Table of band gap, ionisation energy and electron affinity, films that contain oxygen

Below are 10 films that contain oxygen. For each, band gap, ionisation energy and electron affinity were calculated with PBEsol+D3(BJ), using GPAW. The structures used here come from a relaxation with PBE. That step came first.

```
crystal      crystal structure                    film  band gap (eV)  ionisation energy (eV)  electron affinity (eV)
SiO2(0001)              P3_221                   7.4 Å            3.5                     8.5                   4.923
SiGeO4(100)               Cmmm                   6.1 Å            2.9                     8.1                   5.173
MgO(100)              P4_2/mnm                  13.9 Å            2.9                     5.6                   2.646
Ga2O3(0001)               R-3c                   9.1 Å            2.5                     7.0                   4.487
GeO2(100)               rutile                   4.5 Å            2.5                     8.6                   6.121
SnSiO4(010)               Cmmm                  13.0 Å            1.4                     7.3                   5.976
In2O3(0001)               R-3c                   9.8 Å            1.3                     6.6                   5.336
MgZnO2(001)                  –  9 Å, Zn at the surface            1.3                     4.7                   3.402
ZnO(10-10)            wurtzite                  11.4 Å            0.9                     5.9                   5.052
Al2CO(010)                Ima2                   7.8 Å            0.5                     4.2                   3.737
```

GeO2(100) has the largest electron affinity in the table, 6.121 eV. The smallest electron affinity belongs to MgO(100), with 2.646 eV. Sorted by ionisation energy, the crystals show a mostly rising electron affinity. A crystal with a higher ionisation energy usually has a larger electron affinity. SiO2(0001) does not follow this. Its ionisation energy is higher than that of In2O3(0001), 8.5 eV against 6.6 eV. Yet its electron affinity is smaller: 4.923 eV against 5.336 eV.